Values for mean nearest-neighbour distance and density of 7 crystals of space group P6_3mc come from PET-OMat-S calculations run in UPET 0.3.1.

| crystal | mean nearest-neighbour distance (Å) | density (g/cm³) |
|---|---|---|
| GdCuSn | 2.796 | 8.46 |
| CsTaS3 | 2.611 | 4.53 |
| CuCSN | 1.477 | 2.88 |
| Cd2SeS | 2.601 | 4.98 |
| MgZnSe2 | 2.512 | 4.06 |
| Cd4Te3Se | 2.763 | 5.46 |
| NaGeN | 2.178 | 4.13 |

The largest mean nearest-neighbour distance belongs to GdCuSn (2.796 Å) and the smallest to CuCSN (1.477 Å). The density and the mean nearest-neighbour distance tend to move together: higher density, larger mean nearest-neighbour distance. One exception is Cd2SeS. Its density is higher than that of CsTaS3 (4.98 g/cm³ vs 4.53 g/cm³), but its mean nearest-neighbour distance is smaller (2.601 Å vs 2.611 Å).